A table of crystals that contain selenium with their Debye temperature, formation energy, elastic constant C11 and Young's modulus

For 9 crystals that contain selenium, the Debye temperature, formation energy, elastic constant C11 and Young's modulus given below were calculated with PBE using VASP.

| crystal | structure | elastic Debye temperature (K) | formation energy (eV/atom) | C11 (GPa) | Young's modulus (GPa) |
|---|---|---|---|---|---|
| MgZnSe2 | P6_3mc | 251 | -0.97 | 78.17 | 52.44 |
| ZnCdSe2 | P3m1 | 212 | -0.64 | 72.92 | 50.04 |
| Zn2TeSe | P-4m2 | 239 | -0.56 | 87.60 | 62.83 |
| Mg3Se2S | I-4m2 | 280 | -1.30 | 77.77 | 46.48 |
| MgZnCd2Se4 | I-4 | 213 | -0.80 | 61.89 | 47.09 |
| Sn2SeS | R-3m | 259 | -0.43 | 88.73 | 74.73 |
| Hg4Te3Se | P3m1 | 132 | -0.16 | 52.61 | 33.25 |
| MgSe | wurtzite | 249 | -1.26 | 68.46 | 42.71 |
| ScSe | rock salt | 338 | -1.59 | 196.05 | 100.56 |

The highest formation energy belongs to Hg4Te3Se, at -0.16 eV/atom. The lowest belongs to ScSe, at -1.59 eV/atom. A higher Debye temperature tends to go with a lower formation energy in this table. For Sn2SeS and MgZnCd2Se4, the Debye temperature is 259 K and 213 K, and the formation energy is -0.43 eV/atom and -0.80 eV/atom. Here the crystal with the higher Debye temperature has the higher formation energy, against the tendency. Of the crystals listed, 4 contain magnesium. Their mean formation energy is -1.08 eV/atom, compared with -0.68 eV/atom for the others.